For 16 crystals of space group Cmcm, the band gap on the k-point mesh and formation energy were calculated with PBE+U. The calculations were run in VASP, and the results are collected in the table below. A gap below 0.1 eV counts as zero.

\begin{tabular}{lrr}
\hline
crystal & gap on the k-point mesh (eV) & formation energy (eV/atom) \\
\hline
KMnSnF7 & 2.73 & -2.958 \\
BaGdCuSe3 & 0.87 & -1.822 \\
SrMn2Ru2O9 & 0.00 & -1.838 \\
MnTlSnF7 & 3.25 & -2.739 \\
TiMnTlF7 & 2.46 & -3.182 \\
Ca4MnAuO6 & 0.49 & -2.461 \\
EuZnF4 & 1.47 & -3.317 \\
PrGdS3 & 0.65 & -2.343 \\
La3MnPbO8 & 1.46 & -2.940 \\
Li2CrOF4 & 0.00 & -2.847 \\
Eu3Al4Pt4 & 0.00 & -0.914 \\
La3CrSnO8 & 0.85 & -3.059 \\
CaMgV2O6 & 0.71 & -2.728 \\
EuIr3Pb6 & 0.00 & 0.020 \\
Gd2ErFeSi3 & 0.00 & -0.654 \\
CaVAgO4 & 2.10 & -2.361 \\
\hline
\end{tabular}

A larger band gap on the k-point mesh usually goes together with a lower formation energy in this table. The tendency does not hold for BaGdCuSe3 and Li2CrOF4. Of the two, BaGdCuSe3 has the larger band gap on the k-point mesh, at 0.87 eV compared with 0.00 eV. Its formation energy, however, is higher: −1.822 eV/atom compared with −2.847 eV/atom. MnTlSnF7 and EuZnF4 form a second exception. MnTlSnF7 has the larger band gap on the k-point mesh of the two, at 3.25 eV against 1.47 eV. Its formation energy, however, is higher than that of EuZnF4, at −2.739 eV/atom against −3.317 eV/atom. Among the 5 entries that contain fluorine, the mean formation energy is −3.009 eV/atom. Among the other entries, it is −1.918 eV/atom.